# Crystals that contain strontium compared by minimum optical phonon frequency, elastic constant C12 and elastic constant C33

This covers 8 crystals that contain strontium. The minimum optical phonon frequency, elastic constant C12 and elastic constant C33 in the table were all obtained from PET-OMat-S calculations in UPET 0.3.1.

```
crystal        structure  min. optical phonon at Γ (cm⁻¹)  C12 (GPa)  C33 (GPa)
SrZnTeSe             R3m                            16.81      416.6       67.1
Sr2MnCoO6         P4/mmm                           107.79       90.8      176.6
Sr2TiNbO6         P4/mmm                            85.26       90.7      313.9
BaSrHf2Pd4Bi4        R3m                            25.84       47.3       70.9
SrTiNi2Bi2           R3m                            58.30       44.2       76.0
SrCaAl7Ge           P4mm                            33.52       37.8      104.1
SrZn2Si2           P-3m1                            28.32       33.4       82.1
Sr2Zn5Cd5          P-6m2                            15.65       32.0       73.5
```

- The minimum optical phonon frequency ranges from 15.65 cm⁻¹ for Sr2Zn5Cd5 up to 107.79 cm⁻¹ for Sr2MnCoO6.
- Crystals with a higher elastic constant C33 mostly have a higher minimum optical phonon frequency as well, though not in every case.
- A case that breaks the pattern is Sr2TiNbO6. Its elastic constant C33 is higher than that of Sr2MnCoO6 (313.9 GPa vs. 176.6 GPa), and still its minimum optical phonon frequency is lower, 85.26 cm⁻¹ against 107.79 cm⁻¹ for Sr2MnCoO6.
- Split the table by whether the crystals contain zinc: the 3 that do average 20.26 cm⁻¹ in minimum optical phonon frequency, the others 62.14 cm⁻¹.